Table of degrees of spin polarisation near the Fermi level for 14 crystals that contain manganese. The calculations were done in GPAW 26.7.0 with LDA. The crystal structures were relaxed beforehand with PBEsol. Mean atomic mass comes straight from the formula, not from the calculations.

```
crystal,mean atomic mass (u),degree of spin polarisation (%)
MnAg2GeTe4 (I-42m),107,21.6
MnHgSeS (P3m1),92,35.1
Mn2CoPd (P4/mmm),69,36.5
KMnSe2 (R3m),63,51.7
LaMnSi2 (Cmcm),63,21.8
MnNi5 (Cmmm),58,9.3
SrMn2P2 (P-3m1),52,1.3
MnCoP (P-62m),48,4.7
MnS (rock salt),43,26.9
MnCr3S4 (P2/m),42,7.7
Sr2VMnO6 (P4/mmm),38,27.3
MnCuF4 (Cmmm),32,100.0
MnBe3 (Cu3Au type),20,54.5
MnCrB8 (P2/m),19,27.1
```

Knowing the mean atomic mass here doesn't tell you much about the degree of spin polarisation near the Fermi level. Of all crystals in the table, MnCuF4 has the highest degree of spin polarisation near the Fermi level (100.0 %) and SrMn2P2 the lowest degree of spin polarisation near the Fermi level (1.3 %).